This page collects 13 crystals that contain fluorine together with their band gaps, which we calculated with HSE06@PBE using GPAW. Structure relaxation was done separately with r2SCAN before the calculations shown here. The mean atomic mass is not a result of the calculations but follows directly from the chemical formula.

```
crystal             band gap (eV)  mean atomic mass (u)
Cs3HF2 (Immm)               4.392                 72.96
Tl2SnF6 (Fm-3m)             5.569                 71.27
Cs2InAgClF5 (I4mm)          3.713                 61.90
Cs2GeF6 (Fm-3m)             8.690                 50.27
SrClF (P4/nmm)              7.389                 47.36
KIF4 (I4/mcm)               4.442                 40.33
CaSnF6 (Fm-3m)              8.045                 34.10
Rb2NaAlF6 (Fm-3m)           9.482                 33.49
RbAlF4 (P4/mmm)             9.415                 31.41
NaAsF4 (R-3m)               5.431                 28.98
YAl3F12 (Im-3m)             9.467                 24.86
MgF2 (P4_2/mnm)             9.374                 20.77
BeF2 (P3_121)              10.868                 15.67
```

Crystals with a higher mean atomic mass mostly have a smaller band gap, although the trend is not strict. The tendency does not hold for Cs2GeF6 and NaAsF4. Although the mean atomic mass of Cs2GeF6 is higher (50.27 u against 28.98 u), its band gap is larger than that of NaAsF4 (8.690 eV against 5.431 eV). Looking at the band gap, the values span from 3.713 eV for Cs2InAgClF5 to 10.868 eV for BeF2.